Computed values of change in volume per atom and distance to the site's neighbours for point defects in crystals that contain oxygen

For 10 point defects in crystals that contain oxygen, the table gives the change in volume per atom and distance to the site's neighbours as calculated with MACE-MPA-0+D3(BJ) in MACE.

| crystal | crystal structure | defect | change in volume (%) | mean distance to neighbours (Å) |
|---|---|---|---|---|
| BiVO4 | I4_1/a | 12.5% Cl | 11.3 | 2.3894 |
| La2O3 | P-3m1 | As-doped, cell of 30 atoms | 6.0 | 2.8061 |
| Mg2VO3 | Immm | S-doped, cell of 36 atoms | 3.7 | 2.3487 |
| GaInO3 | Cm | 16.7% N | 3.0 | 2.1154 |
| ZnO | wurtzite | Sb-doped, cell of 36 atoms | 2.8 | 2.1899 |
| BaO | NiAs type | 4.17% Br | 2.6 | 3.0673 |
| TiSiO4 | F-43m | 12.5% Ta | 0.8 | 1.8498 |
| CaZrO3 | cubic perovskite | 12.5% Nb | −1.2 | 2.0065 |
| Na6S5O | P3 | Li-doped, cell of 36 atoms | −1.7 | 1.9805 |
| In2O3 | R-3c | 25% Cu | −6.7 | 2.0505 |

- The largest distance to the site's neighbours in the table belongs to BaO with 4.17% Br, the smallest distance to the site's neighbours to TiSiO4 with 12.5% Ta.
- As a tendency, the distance to the site's neighbours is larger in those crystals whose change in volume per atom is larger.
- Compare S-doped Mg2VO3 and BaO with 4.17% Br: the first has the larger change in volume per atom, 3.7 % against 2.6 %, but its distance to the site's neighbours is smaller, 2.3487 Å against 3.0673 Å.